The following table brings together 11 crystals of space group F-43m, with formation energy, minimum direct gap and lattice parameter a for each, as calculated with vdW-DF-cx in the program SIESTA 5.4.2.

\begin{tabular}{lrrr}
\hline
crystal & formation energy (eV/atom) & minimum direct gap (eV) & a (Å) \\
\hline
TiAl2Ru & -0.557 & 0.49 & 6.130 \\
LiHfAlPd & -0.570 & 1.22 & 6.299 \\
LiZrAlPd & -0.614 & 0.94 & 6.337 \\
ZrAl2Ru & -0.520 & 0.32 & 6.337 \\
NaLaMgMoO6 & -2.794 & 1.86 & 7.835 \\
KLaMgMoO6 & -2.843 & 1.94 & 7.888 \\
RbLaMgMoO6 & -2.810 & 1.98 & 7.946 \\
LaMgTlMoO6 & -2.594 & 1.65 & 7.955 \\
ZnAl4CdO8 & -2.700 & 3.21 & 8.302 \\
ZnGa4CdO8 & -1.873 & 1.96 & 8.565 \\
Sc4ZnCdO8 & -3.135 & 3.08 & 8.873 \\
\hline
\end{tabular}

As a rule, crystals with a larger lattice parameter a here also have a larger minimum direct gap, though the pattern is not without exceptions. LaMgTlMoO6 and KLaMgMoO6 go against the tendency: LaMgTlMoO6 has the larger lattice parameter a of the two (7.955 Å against 7.888 Å), while its minimum direct gap is smaller (1.65 eV against 1.94 eV). Going down the group for one element while the rest stays fixed pushes the minimum direct gap upwards without interruption: NaLaMgMoO6 1.86 eV, KLaMgMoO6 1.94 eV, RbLaMgMoO6 1.98 eV.